The table lists formation energy and volume per atom for 17 crystals of space group I-4m2, all computed with r2SCAN+rVV10 in the unnamed plane-wave code.

| crystal | formation energy (eV/atom) | volume per atom (Å³) |
|---|---|---|
| ZrHfSi2O8 | −3.50 | 10.80 |
| MgZn4O5 | −1.90 | 11.70 |
| ThHfSi2O8 | −3.52 | 12.03 |
| Y5Sc3In4N12 | −1.37 | 13.15 |
| SrCu4PbO4 | −1.14 | 14.51 |
| Si5C | 0.23 | 16.41 |
| MgZn4S5 | −1.15 | 19.94 |
| Si2Ge | 0.01 | 20.78 |
| AlGa2In2P5 | −0.47 | 22.23 |
| GeSb2S4 | −0.23 | 22.74 |
| Ga2In3P5 | −0.39 | 23.23 |
| Si2Pb3C | 0.87 | 25.69 |
| GeSb2Te2S2 | −0.02 | 27.72 |
| MgZn4Te5 | −0.62 | 29.12 |
| GeBi2Te2S2 | −0.09 | 29.41 |
| GeSn2 | 0.04 | 30.50 |
| GeSb2Te4 | 0.01 | 31.22 |

Where the volume per atom is larger, the formation energy is mostly higher as well. Compare MgZn4Te5 and Si5C: the volume per atom of MgZn4Te5 is larger (29.12 Å³ against 16.41 Å³), while its formation energy is lower (−0.62 eV/atom against 0.23 eV/atom).